Minimum direct gap, volume per atom and maximum zone-centre phonon frequency without LO shift across crystals that contain sodium

Each of the 8 crystals that contain sodium below appears with its minimum direct gap, volume per atom and maximum zone-centre phonon frequency without LO shift. The values come from calculations with AM05 in SIESTA.

| crystal | structure | minimum direct gap (eV) | volume per atom (Å³) | max. phonon at Γ, no LO shift (cm⁻¹) |
|---|---|---|---|---|
| Na3Li2Cl5 | C2/m | 5.38 | 20.6 | 287.67 |
| NaCaLaCl6 | P312 | 4.45 | 28.2 | 260.26 |
| Na2MoO4 | spinel | 4.29 | 13.8 | 892.28 |
| Na2AlGaS4 | I-4 | 3.17 | 22.9 | 450.34 |
| NaCu2Br3 | Cmcm | 1.86 | 27.7 | 217.26 |
| NaBiSeS | R3m | 1.53 | 25.7 | 223.19 |
| NaBiO2 | C2/c | 0.82 | 15.3 | 368.47 |
| NaLiHgTe2 | P-4m2 | 0.46 | 30.1 | 284.85 |

NaCu2Br3 has the lowest maximum zone-centre phonon frequency without LO shift of the set and Na2MoO4 the highest, with 217.26 cm⁻¹ and 892.28 cm⁻¹. A higher maximum zone-centre phonon frequency without LO shift usually goes with a smaller volume per atom, although the trend is not strict. NaLiHgTe2 and NaCu2Br3 run against this trend: NaLiHgTe2 has the higher maximum zone-centre phonon frequency without LO shift (284.85 cm⁻¹ against 217.26 cm⁻¹), yet its volume per atom is larger, 30.1 Å³ against 27.7 Å³. Na3Li2Cl5 and NaLiHgTe2 have nearly the same maximum zone-centre phonon frequency without LO shift, 287.67 cm⁻¹ and 284.85 cm⁻¹, but their volume per atom differs clearly: 20.6 Å³ against 30.1 Å³.